The table below lists 12 crystals that contain lithium. For each crystal it gives the Young's modulus and formation energy. All values were calculated with PET-OMat-S in UPET 0.3.1.

| crystal | structure | Young's modulus (GPa) | formation energy (eV/atom) |
|---|---|---|---|
| LiFe6SiGe3 | R3m | 161 | −0.202 |
| Ca3LiMgB3N6 | R-3m | 158 | −1.114 |
| Li2Pd7Pt7 | C2 | 158 | −0.234 |
| Li4Zn4As3P | P-43m | 119 | −0.532 |
| LiScS2 | R-3m | 85 | −1.783 |
| CaLiAs | P-6m2 | 65 | −0.909 |
| K2Li2HfTiN4 | I-42m | 56 | −0.924 |
| Li4In2CoAg | R3m | 55 | −0.161 |
| LiAlGe | P4/nmm | 51 | −0.250 |
| LiTlCuAu | F-43m | 47 | −0.163 |
| LiInTe2 | P-4m2 | 25 | −0.643 |
| K2LiAs | Cmcm | 21 | −0.462 |

The formation energy is highest for Li4In2CoAg. Its value is −0.161 eV/atom. The formation energy is lowest for LiScS2. Its value is −1.783 eV/atom. The formation energy does not rise or fall in any clear way with the Young's modulus. For these crystals, the two seem unrelated. Look at LiFe6SiGe3 and Ca3LiMgB3N6. They nearly share the same Young's modulus: 161 GPa against 158 GPa. But the formation energy of LiFe6SiGe3 is −0.202 eV/atom, while that of Ca3LiMgB3N6 is −1.114 eV/atom.